Antimony-doped crystals that contain sulfur: substitution energy, maximum gap near the Fermi level and distance to the site's neighbours

The following table covers 12 antimony-doped crystals that contain sulfur and gives their substitution energy, maximum gap near the Fermi level and distance to the site's neighbours as calculated with PBE+D3(BJ) in GPAW 26.7.0.

| crystal | crystal structure | defect | substitution energy (eV) | max. gap near the Fermi level (eV) | mean distance to neighbours (Å) |
|---|---|---|---|---|---|
| MoTeS | P6_3mc | Sb-doped, cell of 24 atoms | 3.86 | 0.21 | 2.81 |
| WMoTeS3 | P3m1 | Sb-doped, cell of 24 atoms | 0.89 | 0.30 | 2.81 |
| Mo2SeS3 | P-3m1 | Sb-doped, cell of 36 atoms | 1.88 | 0.24 | 2.79 |
| Mo2TeSe2S | P3m1 | Sb-doped, cell of 24 atoms | 0.87 | 0.24 | 2.77 |
| W2Mo2Se3S5 | P3m1 | Sb-doped, cell of 36 atoms | 2.75 | 0.25 | 2.73 |
| MoSeS | P-3m1 | Sb-doped, cell of 36 atoms | 2.30 | 0.31 | 2.72 |
| GaInSeS | R3m | Sb-doped, cell of 28 atoms | 1.73 | 0.47 | 2.62 |
| SnS2 | CdI2 type | Sb-doped, −2.4% biaxial strain in the (0001) plane, cell of 27 atoms | 1.12 | 0.45 | 2.60 |
| ZrHfS4 | P2/m | Sb-doped, cell of 24 atoms | 4.69 | 0.75 | 2.60 |
| Ga2CS | R3m | Sb-doped, cell of 28 atoms | 2.99 | 1.12 | 2.54 |
| WMo3S8 | P-6m2 | Sb-doped, cell of 48 atoms | 5.69 | 0.25 | 2.51 |
| Pd3P2S8 | P-3m1 | Sb-doped, cell of 26 atoms | 1.12 | 1.01 | 2.40 |

The maximum gap near the Fermi level ranges from 0.21 eV for Sb-doped MoTeS up to 1.12 eV for Sb-doped Ga2CS. Crystals with a larger maximum gap near the Fermi level mostly have a smaller distance to the site's neighbours. Sb-doped GaInSeS and Sb-doped WMo3S8 go the other way. Sb-doped GaInSeS has the larger maximum gap near the Fermi level, 0.47 eV against 0.25 eV, and still its distance to the site's neighbours is larger, 2.62 Å against 2.51 Å. Sb-doped WMoTeS3 also breaks the pattern. It has the larger maximum gap near the Fermi level (0.30 eV against 0.24 eV for Sb-doped Mo2TeSe2S), yet its distance to the site's neighbours is larger (2.81 Å against 2.77 Å). The mean maximum gap near the Fermi level is 0.26 eV over the 7 crystals that contain molybdenum and 0.76 eV over the others. The defects carry no charge. Their energies assume that atoms are exchanged with the pure elements.